## Maximum atomic spin moment and maximum gap near the Fermi level computed for point defects in crystals that contain oxygen

What follows are calculated maximum atomic spin moment and maximum gap near the Fermi level for 12 point defects in crystals that contain oxygen. I did the calculations in SIESTA at the PBE level. The atomic positions and cells were taken from a prior PBEsol relaxation.

| crystal | crystal structure | defect | max. spin moment of an atom (μB) | max. gap near the Fermi level (eV) |
|---|---|---|---|---|
| AlGaIn2O6 | P-6m2 | Cd-doped, cell of 40 atoms | 0.18 | 1.58 |
| Sc2O3 | Ia-3 | Sc interstitial, cell of 41 atoms | 0.23 | 3.42 |
| Ba2CuClO2 | R-3m | Cd-doped, cell of 24 atoms | 0.30 | 1.31 |
| LaBiO3 | R3c | Ge-doped, cell of 30 atoms | 0.35 | 1.65 |
| Mg4ZnO5 | R-3m | Ag-doped, cell of 40 atoms | 0.39 | 2.04 |
| Zn3BeO4 | I-42m | Zn vacancy (site 1 of 2), cell of 31 atoms | 0.45 | 1.39 |
| Ba3TiMoO8 | R3m | Ba vacancy (6-fold site), cell of 25 atoms | 0.62 | 2.71 |
| HfO2 | P2_1/c | 6.25% N | 0.75 | 2.64 |
| ZrHfO4 | Cmmm | Zr vacancy, cell of 23 atoms | 0.79 | 3.60 |
| Li7BiO6 | R3 | N-doped, cell of 28 atoms | 0.84 | 2.98 |
| Lu2TaNbO8 | P2 | Nb-on-Lu antisite (site 2 of 2), cell of 24 atoms | 1.10 | 2.81 |
| Mn2In2O7 | Fd-3m | Mn vacancy, cell of 43 atoms | 2.76 | 0.33 |

I can't find any clear relation between maximum atomic spin moment and maximum gap near the Fermi level in this table. The Mn vacancy in Mn2In2O7 comes out on top in maximum atomic spin moment at 2.76 μB, while Cd-doped AlGaIn2O6 sits at the bottom with 0.18 μB.